Minimum direct gap, ionisation energy and layer spacing in sheets that contain lead

Calculated with rev-vdW-DF2 in VASP: minimum direct gap, ionisation energy and layer spacing of 17 sheets that contain lead.

```
crystal                       form  minimum direct gap (eV)  ionisation energy (eV)  layer spacing (Å)
PbHClO                    2 layers                      2.9                    6.10              6.498
GePbO2                    2 layers                      2.5                    4.73              5.657
PbO                       5 layers                      2.0                    4.36              5.166
PbSe                      2 layers                      1.1                    4.63              5.995
CdPbBr4                   2 layers                      3.0                    6.93              6.319
SnPbCl2O2                 2 layers                      2.5                    7.17              8.363
PbBi2Te4                  2 layers                      0.6                    5.21             14.102
SnPbBr4                   2 layers                      2.4                    6.65              6.403
PbBr2         parallel, Br over Pb                      2.7                    7.08              6.349
ZrPbBr6                   2 layers                      2.6                    7.06              6.289
PbSeO3                    2 layers                      3.2                    6.09              4.231
Pb3SO6                    2 layers                      2.9                    6.70              7.925
PbCl2      turned 180°, Cl over Cl                      3.3                    7.50              6.747
V2PbO6                    2 layers                      1.9                    7.73              8.943
SnPbO2                    4 layers                      1.7                    4.94              5.038
SnPb2O3                   2 layers                      1.8                    4.21              5.093
PbSnS2                    2 layers                      1.3                    4.05              5.657
```

PbBi2Te4 has the largest layer spacing in the table, 14.102 Å. PbSeO3 has the smallest, 4.231 Å. Crystals with a larger layer spacing mostly have a higher ionisation energy as well. The tendency does not always hold. For PbBi2Te4, the layer spacing is larger than for PbBr2 (14.102 Å against 6.349 Å), and still its ionisation energy is lower (5.21 eV against 7.08 eV).